# Worked example: surface energy and mean nearest-neighbour distance of films with (100) faces

The surface energy and mean nearest-neighbour distance of 7 films with (100) faces were calculated with PET-OMat-S in UPET 0.3.1, and the results are collected in the following table.

| crystal | crystal structure | film | surface energy (J/m²) | mean nearest-neighbour distance (Å) |
|---|---|---|---|---|
| Ta2FeO6(100) | P4_2/mnm | 4.8 Å | 0.9 | 1.9011 |
| CoSbS(100) | Pmn2_1 | 7.3 Å | 0.9 | 2.2503 |
| TiPdSi2(100) | Pmn2_1 | 3.9 Å | 1.2 | 2.4678 |
| HfTi2Nb3C6(100) | C2/m | 19.9 Å | 1.5 | 2.1807 |
| Hf2AlNi2(100) | P4/mbm | 10.5 Å | 2.0 | 2.5681 |
| FeNi(100) | C2 | 6.0 Å | 2.0 | 2.4637 |
| IrMo(100) | Pmma | 8.9 Å | 2.3 | 2.6322 |

The crystals TiPdSi2(100) and FeNi(100) have nearly the same mean nearest-neighbour distance, 2.4678 Å and 2.4637 Å, yet their surface energy differs clearly: 1.2 J/m² against 2.0 J/m². The mean nearest-neighbour distance and the surface energy tend to rise together: where the mean nearest-neighbour distance is larger, the surface energy is usually higher too. CoSbS(100) and HfTi2Nb3C6(100) go against this tendency. CoSbS(100) has the larger mean nearest-neighbour distance (2.2503 Å against 2.1807 Å), yet its surface energy is lower: 0.9 J/m² against 1.5 J/m².